### Table of formation energy and band gap for crystals that contain scandium

We calculated the formation energy and band gap of 8 crystals that contain scandium with PBE. The calculations were run in SIESTA, and the results are collected in the table below.

```json
[
  {"crystal": "Sc2FeS4", "structure": "spinel", "formation energy (eV/atom)": -1.5130, "band gap (eV)": 0.00},
  {"crystal": "ScCuP2", "structure": "P4/nmm", "formation energy (eV/atom)": -0.8197, "band gap (eV)": 0.00},
  {"crystal": "ScBN2", "structure": "Pmmn", "formation energy (eV/atom)": -1.0688, "band gap (eV)": 0.00},
  {"crystal": "LaSc2AlO6", "structure": "R3", "formation energy (eV/atom)": -3.3077, "band gap (eV)": 4.17},
  {"crystal": "Sc8AlGaN10", "structure": "R-3m", "formation energy (eV/atom)": -1.8421, "band gap (eV)": 0.24},
  {"crystal": "Sc3AlN4", "structure": "Pm-3m", "formation energy (eV/atom)": -1.8919, "band gap (eV)": 0.41},
  {"crystal": "Y2ScAlN4", "structure": "I4/mmm", "formation energy (eV/atom)": -1.5792, "band gap (eV)": 0.43},
  {"crystal": "ScTi6Nb", "structure": "P-6m2", "formation energy (eV/atom)": 0.0563, "band gap (eV)": 0.00}
]
```

For the 4 crystals that contain aluminium, the mean band gap comes to 1.31 eV. The remaining crystals give a mean of 0.00 eV. Broadly, the band gap moves against the formation energy: a higher formation energy mostly goes with a smaller band gap. Compare Y2ScAlN4 with Sc8AlGaN10: the formation energy of Y2ScAlN4 is higher (-1.5792 eV/atom against -1.8421 eV/atom), while its band gap is larger (0.43 eV against 0.24 eV). This runs against the tendency.

As a rule, PBE gives band gaps that are smaller than the measured values. These results do not tell us whether every crystal here can be made. A few of them exist only on paper.